### Volume per atom, density and minimum direct gap of crystals that contain antimony, calculated

The table gives volume per atom, density and minimum direct gap of 10 crystals that contain antimony. These are calculated values, obtained with PBE+D3 in Quantum ESPRESSO. The mean atomic mass is not a calculated result. It follows from the formula.

| crystal | structure | volume per atom (Å³) | mean atomic mass (u) | density (g/cm³) | minimum direct gap (eV) |
|---|---|---|---|---|---|
| GaAlSb2 | P3m1 | 29.5 | 85 | 4.8 | 0.148 |
| Al2SbAs | P3m1 | 26.3 | 63 | 4.0 | 0.324 |
| Sb2TeSe2 | R3m | 28.8 | 106 | 6.1 | 0.336 |
| AlGaSbAs | R3m | 26.1 | 73 | 4.7 | 0.342 |
| Mg3Sb2 | Pn-3m | 28.6 | 63 | 3.7 | 0.451 |
| GaAlSb2 | P-4m2 | 29.5 | 85 | 4.8 | 0.462 |
| Al2GaSb3 | P3m1 | 29.5 | 81 | 4.6 | 0.475 |
| Al4Sb3P | P-43m | 27.0 | 63 | 3.9 | 0.998 |
| AlSb | zinc blende | 29.6 | 74 | 4.2 | 1.391 |
| LiSbO2 | P3m1 | 15.2 | 40 | 4.4 | 1.858 |

The density ranges from 3.7 g/cm³ for Mg3Sb2 to 6.1 g/cm³ for Sb2TeSe2. In most cases, a higher density goes with a higher mean atomic mass. The trend fails for LiSbO2 and Al2SbAs. Of the two, LiSbO2 has the higher density, at 4.4 g/cm³ against 4.0 g/cm³. Yet its mean atomic mass of 40 u is lower than the 63 u of Al2SbAs. Density is mean atomic mass divided by volume per atom. Al2SbAs has the heavier atoms, but its volume per atom is 26.3 Å³, against 15.2 Å³ for LiSbO2. That makes Al2SbAs the less dense one.